# Films that contain zinc: calculated minimum direct gap, ionisation energy and electron affinity

This memo covers 10 films that contain zinc. Their minimum direct gap, ionisation energy and electron affinity come from HSE06@PBE calculations run in GPAW and are given in the table that follows. The structures used here were first relaxed with PBEsol. The tabulated values were then calculated on those fixed structures.

| crystal | crystal structure | film | minimum direct gap (eV) | ionisation energy (eV) | electron affinity (eV) |
|---|---|---|---|---|---|
| K4ZnP2(11-20) | R-3m | 11.2 Å | 1.237 | 3.163 | 1.9 |
| NaZnF3(001) | Pnma | 5.4 Å | 6.291 | 9.140 | 2.8 |
| Zn5Te2Se3(100) | Imm2 | 4.1 Å | 3.320 | 6.225 | 2.9 |
| ZnCd2Te2Se(11-20) | P3m1 | 4.4 Å | 2.769 | 5.955 | 3.2 |
| Zn2PI(11-20) | P3m1 | 6.1 Å | 3.003 | 6.117 | 3.2 |
| ZnP2(001) | P4_12_12 | 18.4 Å | 2.466 | 5.462 | 3.3 |
| ZnCl2(110) | I-42d | 9.7 Å | 5.286 | 8.759 | 3.5 |
| ZnCdSeS(11-20) | R3m | 10.0 Å | 2.492 | 6.314 | 3.8 |
| ZnHgS2(11-20) | P3m1 | 7.9 Å | 2.512 | 6.586 | 4.1 |
| ZnF2(110) | rutile | 10.0 Å | 5.518 | 10.088 | 4.6 |

In most rows, a larger minimum direct gap is paired with a higher ionisation energy. Treat this as a tendency, not a rule. When Zn5Te2Se3(100) and ZnHgS2(11-20) are compared, the tendency is reversed: Zn5Te2Se3(100) has the larger minimum direct gap, 3.320 eV against 2.512 eV, yet its ionisation energy is lower, 6.225 eV against 6.586 eV. The 3 crystals that contain phosphorus have a mean minimum direct gap of 2.235 eV. The others average 4.027 eV.